Nitrogen interstitials: maximum atomic spin moment and gap between filled and empty levels

The maximum atomic spin moment and gap between filled and empty levels given here for 7 nitrogen interstitials were obtained by calculation, using PBEsol as implemented in VASP 6.6.1.

| crystal | crystal structure | defect | max. spin moment of an atom (μB) | gap between filled and empty levels (eV) |
|---|---|---|---|---|
| Si3N4 | I-43d | N interstitial, cell of 57 atoms | 0.3 | 0.658 |
| AlN | wurtzite | N interstitial, cell of 37 atoms | 0.4 | 0.160 |
| Ge2SiN4 | I-42d | N interstitial, cell of 29 atoms | 0.3 | 0.142 |
| ScInN2 | P-6m2 | N interstitial, cell of 33 atoms | 0.3 | 0.038 |
| Ga2InN3 | I-4m2 | N interstitial, +2% biaxial strain in the (001) plane, cell of 31 atoms | 0.2 | 0.000 |
| YSc2InN4 | Pmmm | N interstitial, cell of 33 atoms | 0.3 | 0.000 |
| Al4InN5 | R-3m | N interstitial, cell of 41 atoms | 0.2 | 0.000 |

Averaged over the 4 crystals that contain indium, the gap between filled and empty levels is 0.009 eV. For the remaining crystals the mean is 0.320 eV. In most cases, a crystal whose gap between filled and empty levels is larger also has a maximum atomic spin moment that is larger, although there are exceptions. Not every pair follows the trend. The N interstitial in Si3N4, whose gap between filled and empty levels is larger than that of the N interstitial in AlN (0.658 eV versus 0.160 eV), has a maximum atomic spin moment of 0.3 μB, which is smaller than the 0.4 μB found for the N interstitial in AlN.